Calculations with PBE in VASP supply the work function, mean nearest-neighbour distance and surface energy of the 8 films with (0001) faces gathered in the following table.

```
crystal      crystal structure    film  work function (eV)  mean nearest-neighbour distance (Å)  surface energy (J/m²)
HfNi3(0001)           P6_3/mmc  10.7 Å                 4.7                                 2.55                   2.00
Ti(0001)                   hcp  16.2 Å                 4.4                                 2.80                   1.96
Hf(0001)                   hcp   7.6 Å                 4.3                                 3.05                   1.79
Zr(0001)                   hcp  10.3 Å                 4.2                                 3.05                   1.61
WSn2(0001)              P6_222   7.5 Å                 4.3                                 2.83                   0.95
Al(0001)                   hcp   9.4 Å                 4.0                                 2.86                   0.81
Mg3Cd(0001)           P6_3/mmc   7.6 Å                 3.9                                 3.14                   0.53
In(0001)              P6_3/mmc  13.8 Å                 3.9                                 3.36                   0.34
```

As a rule, the surface energy tends to be higher where the work function is larger. For WSn2(0001), the work function of 4.3 eV exceeds the 4.2 eV of Zr(0001), yet its surface energy is lower, 0.95 J/m² against 1.61 J/m², contrary to the trend.